The unnamed code was used to calculate the band gap and ionisation energy of 7 films that contain titanium with HSE06, and the results were entered in the table. The crystal structures had been relaxed beforehand with PBE.

| crystal | crystal structure | film | band gap (eV) | ionisation energy (eV) |
|---|---|---|---|---|
| SrCaTi2O6(100) | I-42m | 10.9 Å | 4.10 | 7.203 |
| SrTiO3(100) | I4/mcm | 11.1 Å | 4.01 | 7.188 |
| Mg2TiSnO6(0001) | – | 9 Å, Sn at the surface | 3.59 | 6.628 |
| SrZrTiPbO6(100) | I-4 | 11.4 Å | 3.87 | 6.610 |
| TiO2(010) | Pbca | 4.6 Å | 5.01 | 9.265 |
| TiZnO3(010) | Pna2_1 | 5.1 Å | 4.55 | 7.528 |
| Sr2ZrTiO6(100) | I4/m | 11.4 Å | 4.49 | 7.016 |

Crystals with a higher ionisation energy tended to have a larger band gap as well. Not every crystal followed this tendency. SrCaTi2O6(100), with an ionisation energy of 7.203 eV, had a higher ionisation energy than Sr2ZrTiO6(100) (7.016 eV), yet its band gap of 4.10 eV was smaller than the 4.49 eV of Sr2ZrTiO6(100). TiO2(010) showed the largest band gap in the table (5.01 eV), while the smallest band gap, 3.59 eV, was found for Mg2TiSnO6(0001).